The mean nearest-neighbour distance, lattice parameter c and minimum direct gap in the following table were computed in VASP with optB86b-vdW, for 6 crystals of space group P-4m2. I added the mean atomic mass for comparison. It comes from the formula, not from the calculations.

| crystal | mean atomic mass (u) | mean nearest-neighbour distance (Å) | c (Å) | minimum direct gap (eV) |
|---|---|---|---|---|
| Al2AsP | 40.0 | 2.41 | 5.5957 | 1.48 |
| ZrGeO4 | 38.0 | 1.96 | 5.4108 | 1.04 |
| ZrHfSe4 | 97.6 | 2.67 | 6.6967 | 0.34 |
| ZrHfO4 | 55.6 | 2.07 | 5.1914 | 4.35 |
| ZrTiO4 | 33.8 | 1.99 | 5.1842 | 2.40 |
| MgGeP2 | 39.7 | 2.42 | 5.9315 | 0.22 |

There is a general tendency for the lattice parameter c and the mean nearest-neighbour distance to rise together, though not in every case. This does not hold for ZrGeO4 and ZrHfO4. Although ZrGeO4 has a larger lattice parameter c, 5.4108 Å against 5.1914 Å, its mean nearest-neighbour distance of 1.96 Å is smaller than the 2.07 Å of ZrHfO4. The smallest lattice parameter c belongs to ZrTiO4, at 5.1842 Å. The largest belongs to ZrHfSe4, at 6.6967 Å. For the 3 crystals that contain oxygen, the average lattice parameter c is 5.2621 Å. For all the others it is 6.0746 Å.